Computed lattice parameter c, density and volume per atom for crystals of the WC type

Runs in UPET with PET-OMat-S gave the lattice parameter c, density and volume per atom of the 18 crystals of the WC type listed in the table. Mean atomic mass was not a result of the runs. It was worked out from each formula.

```
crystal  c (Å)  mean atomic mass (u)  density (g/cm³)  volume per atom (Å³)
VS       3.074                  41.5            5.175                13.316
TiCo     3.935                  53.4            6.606                13.423
FeCo     3.928                  57.4            9.537                 9.993
CoNi     4.046                  58.8            9.044                10.799
NiCu     4.146                  61.1            9.067                11.194
CoCu     4.231                  61.2            8.962                11.347
CoPd     4.252                  82.7           10.270                13.368
NbAs     3.503                  83.9            7.809                17.843
GdN      3.091                  85.6            9.214                15.432
LiHf     5.492                  92.7            7.408                20.783
HfC      2.904                  95.3           12.038                13.139
AlW      4.466                 105.4           11.161                15.683
LuSc     5.329                 110.0            6.750                27.051
FePt     4.353                 125.5           14.854                14.026
CoPt     4.257                 127.0           15.541                13.570
IrRu     4.348                 146.6           17.226                14.136
LuTe     3.976                 151.3            9.025                27.836
PtTe     3.349                 161.3           11.780                22.743
```

The table showed a tendency for the mean atomic mass to be higher in crystals whose volume per atom was larger. One case ran the other way: NbAs, with the larger volume per atom (17.843 Å³ against 13.570 Å³ for CoPt), had a mean atomic mass of 83.9 u, lower than the 127.0 u of CoPt.

Down the group, step by step, the volume per atom went up without exception: CoNi 10.799 Å³, CoPd 13.368 Å³, CoPt 13.570 Å³. For the 6 crystals that contain cobalt, the mean volume per atom came to 12.083 Å³. For the remaining crystals it came to 17.765 Å³.